In the table, 11 films that contain tungsten are listed together with their surface energy, work function and density of states near the Fermi level, obtained from PBEsol calculations performed in GPAW 26.7.0.

```json
[
  {"crystal": "Hf2W2N5(010)", "crystal structure": "C2/m", "film": "8.5 Å", "surface energy (J/m²)": 1.46, "work function (eV)": 3.115, "DOS within 0.2 eV of the Fermi level (states/eV per atom)": 0.3},
  {"crystal": "AlWN2(11-20)", "crystal structure": "P3m1", "film": "4.5 Å", "surface energy (J/m²)": 1.75, "work function (eV)": 3.483, "DOS within 0.2 eV of the Fermi level (states/eV per atom)": 0.2},
  {"crystal": "WMo5(100)", "crystal structure": "P2/m", "film": "10.9 Å", "surface energy (J/m²)": 3.35, "work function (eV)": 4.075, "DOS within 0.2 eV of the Fermi level (states/eV per atom)": 0.6},
  {"crystal": "W2Mo(001)", "crystal structure": "I4/mmm", "film": "18.9 Å", "surface energy (J/m²)": 4.39, "work function (eV)": 4.207, "DOS within 0.2 eV of the Fermi level (states/eV per atom)": 0.8},
  {"crystal": "Ti2WSi6(100)", "crystal structure": "C2/m", "film": "8.1 Å", "surface energy (J/m²)": 1.90, "work function (eV)": 4.233, "DOS within 0.2 eV of the Fermi level (states/eV per atom)": 0.5},
  {"crystal": "TiWN2(11-20)", "crystal structure": "P-6m2", "film": "7.1 Å", "surface energy (J/m²)": 3.18, "work function (eV)": 4.325, "DOS within 0.2 eV of the Fermi level (states/eV per atom)": 0.7},
  {"crystal": "TiWSi2Ge2(110)", "crystal structure": "F222", "film": "6.2 Å", "surface energy (J/m²)": 2.15, "work function (eV)": 4.439, "DOS within 0.2 eV of the Fermi level (states/eV per atom)": 0.6},
  {"crystal": "HfWO4(010)", "crystal structure": "Pmmm", "film": "3.4 Å", "surface energy (J/m²)": 1.26, "work function (eV)": 4.654, "DOS within 0.2 eV of the Fermi level (states/eV per atom)": 0.5},
  {"crystal": "Ta2VW3(010)", "crystal structure": "Cmmm", "film": "9.0 Å", "surface energy (J/m²)": 3.03, "work function (eV)": 4.873, "DOS within 0.2 eV of the Fermi level (states/eV per atom)": 0.8},
  {"crystal": "NiPtW(010)", "crystal structure": "Imm2", "film": "9.4 Å", "surface energy (J/m²)": 3.36, "work function (eV)": 5.034, "DOS within 0.2 eV of the Fermi level (states/eV per atom)": 0.9},
  {"crystal": "Ni4WMo(100)", "crystal structure": "C2/m", "film": "7.6 Å", "surface energy (J/m²)": 2.94, "work function (eV)": 5.274, "DOS within 0.2 eV of the Fermi level (states/eV per atom)": 1.1}
]
```

The lowest surface energy was calculated for HfWO4(010), 1.26 J/m², whereas W2Mo(001) reaches the highest surface energy in the set, 4.39 J/m². When the crystals are compared in pairs, the one with the higher surface energy usually also has the higher density of states near the Fermi level.

Compare WMo5(100) and Ni4WMo(100): the surface energy is higher for WMo5(100) (3.35 J/m² against 2.94 J/m²), whereas the density of states near the Fermi level of WMo5(100) is lower (0.6 states/eV per atom against 1.1 states/eV per atom). This does not follow the tendency. For AlWN2(11-20) and HfWO4(010), the tendency is not followed either. AlWN2(11-20) is found to have the higher surface energy of the two (1.75 J/m² and 1.26 J/m², respectively), whereas the density of states near the Fermi level calculated for AlWN2(11-20) (0.2 states/eV per atom) is lower than that calculated for HfWO4(010) (0.5 states/eV per atom). The mean surface energy is 3.56 J/m² among the 3 crystals that contain molybdenum and 2.26 J/m² among those that do not.